Table of work function and mean nearest-neighbour distance for films with (10-10) faces that contain hafnium

For 9 films with (10-10) faces that contain hafnium, the table reports the work function and mean nearest-neighbour distance as calculated with r2SCAN in VASP.

```
crystal          crystal structure    film  work function (eV)  mean nearest-neighbour distance (Å)
HfTiN2(10-10)                P-3m1   8.9 Å               3.863                                 2.06
HfNi2Sb(10-10)            P6_3/mmc  10.8 Å               3.772                                 2.48
HfAl2(10-10)              P6_3/mmc   9.0 Å               3.883                                 2.71
HfN(10-10)               NiAs type   5.4 Å               3.986                                 2.17
HfReSi(10-10)                P-62m   6.0 Å               4.251                                 2.55
HfTi2CN2(10-10)              P-3m1  10.7 Å               4.094                                 2.07
Hf(10-10)                      hcp  21.9 Å               3.895                                 3.11
HfAlNi(10-10)                P-62m  11.8 Å               3.962                                 2.52
Hf2TiC3(10-10)               P-3m1   5.5 Å               3.766                                 2.07
```

HfReSi(10-10) shows the largest work function in the table, at 4.251 eV, while Hf2TiC3(10-10) shows the smallest work function, at 3.766 eV. No clear pattern connects the mean nearest-neighbour distances in this table with the work functions.